The table below lists 8 point defects in crystals that contain oxygen with their substitution energy and maximum gap near the Fermi level, all of them calculated with PBEsol in Quantum ESPRESSO.

| crystal | crystal structure | defect | substitution energy (eV) | max. gap near the Fermi level (eV) |
|---|---|---|---|---|
| SiGeO4 | I-4 | Ga-doped, cell of 30 atoms | 2.3 | 4.5 |
| LiTaO3 | R3c | Ti-doped, cell of 40 atoms | 2.4 | 3.5 |
| Mg3Al2O6 | R3m | Ga-doped, cell of 44 atoms | 3.1 | 3.1 |
| Ba2ZrTiO6 | Fm-3m | La-doped, cell of 40 atoms | -0.5 | 2.6 |
| BaTiO3 | R3m | Ca-doped, cell of 45 atoms | 0.2 | 2.3 |
| BaSnO3 | cubic perovskite | Zr-doped, cell of 35 atoms | -5.8 | 1.7 |
| GeSn3O8 | Pmmm | Al-doped, cell of 24 atoms | -1.4 | 1.2 |
| WMoO6 | Cmcm | Ta-doped, cell of 32 atoms | -0.6 | 0.5 |

The maximum gap near the Fermi level and the substitution energy go the same way on the whole, in that the larger the one, the higher the other, as a rule rather than without fail. The tendency does not hold for every pair. Ga-doped SiGeO4 has the larger maximum gap near the Fermi level (4.5 eV against 3.1 eV for Ga-doped Mg3Al2O6), yet its substitution energy of 2.3 eV is lower than that of Ga-doped Mg3Al2O6, at 3.1 eV. Another exception shows up when you put Zr-doped BaSnO3 next to Ta-doped WMoO6. The maximum gap near the Fermi level of Zr-doped BaSnO3 is larger, 1.7 eV to 0.5 eV, while its substitution energy is lower, -5.8 eV to -0.6 eV. If you run down the column, Ga-doped Mg3Al2O6 has the highest substitution energy at 3.1 eV, and Zr-doped BaSnO3 has the lowest at -5.8 eV. These are neutral defects, and each energy is for atoms exchanged with the pure elements.